### Results for crystals of three elements: formation energy and band gap

The table lists the formation energy and band gap of 8 crystals of three elements, calculated with revPBE+D3(BJ) in VASP.

```json
[
  {"crystal": "In2SbAs", "structure": "R3m", "formation energy (eV/atom)": -0.034, "band gap (eV)": 0.0},
  {"crystal": "Ca3PbO", "structure": "Pm-3m", "formation energy (eV/atom)": -1.654, "band gap (eV)": 0.0},
  {"crystal": "AlB5As6", "structure": "P-6m2", "formation energy (eV/atom)": 0.705, "band gap (eV)": 0.0},
  {"crystal": "Ca3GeO", "structure": "Pm-3m", "formation energy (eV/atom)": -1.682, "band gap (eV)": 0.0},
  {"crystal": "In2AuSb3", "structure": "P-3m1", "formation energy (eV/atom)": -0.008, "band gap (eV)": 0.0},
  {"crystal": "AlB5N6", "structure": "P-6m2", "formation energy (eV/atom)": -0.684, "band gap (eV)": 2.2},
  {"crystal": "AlGaS3", "structure": "R-3", "formation energy (eV/atom)": -0.980, "band gap (eV)": 1.8},
  {"crystal": "BaCa3O", "structure": "Pm-3m", "formation energy (eV/atom)": -0.838, "band gap (eV)": 0.0}
]
```

Knowing the formation energy of a crystal here says little about its band gap. The 3 crystals that contain calcium have a mean formation energy of -1.391 eV/atom, the others one of -0.200 eV/atom.